**Minimum direct gap and density for a set of crystals that contain beryllium**

The table below lists minimum direct gap and density for 17 crystals that contain beryllium, all calculated at the r2SCAN level with VASP.

```
crystal     structure  minimum direct gap (eV)  density (g/cm³)
ZnBeS2          I-42d                    3.579             3.42
BeCd3SeS3         R3m                    1.972             4.71
Zn2BeS3          P3m1                    3.404             3.66
ZnBeSn2As4        I-4                    0.788             5.34
ZnBeCdSe3        P3m1                    1.642             5.15
BeAg2SnSe4      I-42m                    0.159             5.59
CaBe2As2        P-3m1                    1.737             3.90
MgBeSe2          P3m1                    3.347             3.68
BeSiAs2         I-42d                    1.343             4.09
Zn2BeS3           R3m                    3.440             3.66
BeGeN2          I-42d                    3.842             4.93
BeO          wurtzite                    8.523             3.02
BeF2           P3_121                    9.559             2.42
Be2Cd3TeS4      I-4m2                    1.242             4.58
BeSO4           F-43m                    6.766             1.98
Zn2BeTeS2        Imm2                    1.944             4.47
MgBe2N2         P-3m1                    5.866             3.08
```

Among these crystals, BeAg2SnSe4 has the highest density (5.59 g/cm³) and BeSO4 the lowest (1.98 g/cm³). With some exceptions, the crystals whose minimum direct gap is larger show a lower density. For BeGeN2 and CaBe2As2, things go the other way: BeGeN2 leads in minimum direct gap with 3.842 eV against 1.737 eV, but its density is higher, at 4.93 g/cm³ compared with 3.90 g/cm³. Another exception concerns BeCd3SeS3 and BeSiAs2. With 1.972 eV against 1.343 eV, BeCd3SeS3 has the larger minimum direct gap of the two, but its density (4.71 g/cm³) is higher than that of BeSiAs2 (4.09 g/cm³). On average, the density comes to 4.78 g/cm³ for the 4 crystals that contain selenium, against 3.73 g/cm³ for the rest.